Computed density of states near the Fermi level and defect formation energy for point defects in crystals that contain oxygen

All entries are calculated values: the density of states near the Fermi level and defect formation energy of 7 point defects in crystals that contain oxygen, computed with PBEsol using VASP.

| crystal | crystal structure | defect | DOS within 0.4 eV of the Fermi level (states/eV per atom) | defect formation energy (eV) |
|---|---|---|---|---|
| LiInO | P4/mmm | In interstitial, cell of 25 atoms | 0.149 | 0.04 |
| RuWO4 | P-42_1m | O vacancy (next to 2 Ru and 1 W), cell of 23 atoms | 0.306 | 4.23 |
| BaTi2As2O | P4/mmm | As-on-Ti antisite, cell of 24 atoms | 0.547 | 4.14 |
| CaFeSO | P6_3mc | Fe vacancy, cell of 31 atoms | 0.564 | 0.66 |
| RuO2 | rutile | C interstitial, cell of 25 atoms | 0.569 | 3.36 |
| Ba6Bi3O2 | I4/mmm | O interstitial, cell of 34 atoms | 0.610 | -2.28 |
| IrRu3O8 | C2/m | Ru vacancy (site 2 of 2), cell of 23 atoms | 0.625 | 4.07 |

Within this set, the defect formation energy gives no useful indication of the density of states near the Fermi level.